**Calculated density and band gap of crystals of space group Cm**

8 crystals of space group Cm listed. Their density and band gap were calculated with HSE06, run in the unnamed plane-wave code.

| crystal | density (g/cm³) | band gap (eV) |
|---|---|---|
| TiAu4Pt4 | 18.5 | 0.00 |
| Zr4Si3Ge5 | 6.4 | 0.00 |
| Ga3BSb3N | 5.7 | 0.00 |
| Ga3BAs3N | 5.4 | 0.00 |
| ScZnCuSe3 | 4.7 | 2.24 |
| Al2B4Sb2As3P | 4.7 | 1.13 |
| MgCd5S6 | 4.3 | 2.43 |
| Ga3BP3N | 4.3 | 0.29 |

Most crystals here follow one pattern. The higher the density, the smaller the band gap. A few break it. One case that does not fit: ScZnCuSe3 against Ga3BP3N. The density of ScZnCuSe3 is higher (4.7 g/cm³ against 4.3 g/cm³). Its band gap is larger (2.24 eV against 0.29 eV). 3 crystals contain gallium. Their mean band gap is 0.10 eV. The others average 1.16 eV.